## A table of crystals of space group C2 with their volume per atom, shear modulus and bulk modulus

In the table, 9 crystals of space group C2 appear with their volume per atom, shear modulus and bulk modulus. Each value was calculated with MACE-MPA-0 in MACE 0.3.16.

```
crystal       volume per atom (Å³)  shear modulus (GPa)  bulk modulus (GPa)
GaAuGeTe2Se2                 28.93                13.90                  29
Al2In4Sb3As3                 30.41                21.28                  48
AlGa2SbAs2                   25.45                29.25                  58
TiSi2CO8                     12.78                33.02                  27
Sn3CO8                       12.91                41.77                  98
SiGe3Sn2N8                   12.58                71.62                 174
ZrTiSi2Ge2                   16.13                83.59                 134
Mo3Si4Ge2                    14.07               139.01                 221
TaNb3N4                      10.97               156.13                 352
```

When the crystals were compared by shear modulus and by volume per atom, a higher shear modulus was mostly matched by a smaller volume per atom. One exception was ZrTiSi2Ge2. Its shear modulus of 83.59 GPa was higher than the 33.02 GPa of TiSi2CO8, but its volume per atom of 16.13 Å³ was larger than the 12.78 Å³ of TiSi2CO8.